The table below lists the formation energy, maximum zone-centre phonon frequency without LO shift, Young's modulus and volume per atom of 14 crystals of space group Pmm2, as calculated with PBE in CP2K.

| crystal | formation energy (eV/atom) | max. phonon at Γ, no LO shift (cm⁻¹) | Young's modulus (GPa) | volume per atom (Å³) |
|---|---|---|---|---|
| GeSn2Pb5 | 0.18 | 173 | 35.06 | 38.83 |
| GeSn2Pb | 0.12 | 185 | 47.44 | 35.22 |
| AlInSbAs | −0.21 | 318 | 68.37 | 29.86 |
| AlInSbP | −0.23 | 349 | 74.07 | 28.11 |
| AlGaSbAs | −0.28 | 339 | 83.85 | 26.98 |
| AlGaSbP | −0.29 | 378 | 91.83 | 25.30 |
| Al4SbAs3 | −0.40 | 365 | 93.28 | 25.19 |
| Si5GeSn2 | 0.12 | 464 | 112.20 | 24.39 |
| SrHf7 | 0.28 | 176 | 115.41 | 24.21 |
| Ta2SiGe | −0.20 | 360 | 144.27 | 16.55 |
| AlGaPN | −0.49 | 547 | 162.20 | 15.56 |
| TiVGe2 | −0.27 | 328 | 142.90 | 15.54 |
| PtIrWMo | −0.32 | 236 | 450.01 | 15.22 |
| PdIrSi2 | −0.49 | 360 | 205.09 | 14.10 |

A higher Young's modulus is usually accompanied by a smaller volume per atom in this table. An exception is Ta2SiGe compared with TiVGe2. Its Young's modulus is higher: 144.27 GPa versus 142.90 GPa. Its volume per atom is larger: 16.55 Å³ versus 15.54 Å³. The Young's modulus ranges from 35.06 GPa for GeSn2Pb5 to 450.01 GPa for PtIrWMo. With PBE, volumes typically come out slightly larger than measured, which makes the densities slightly too low.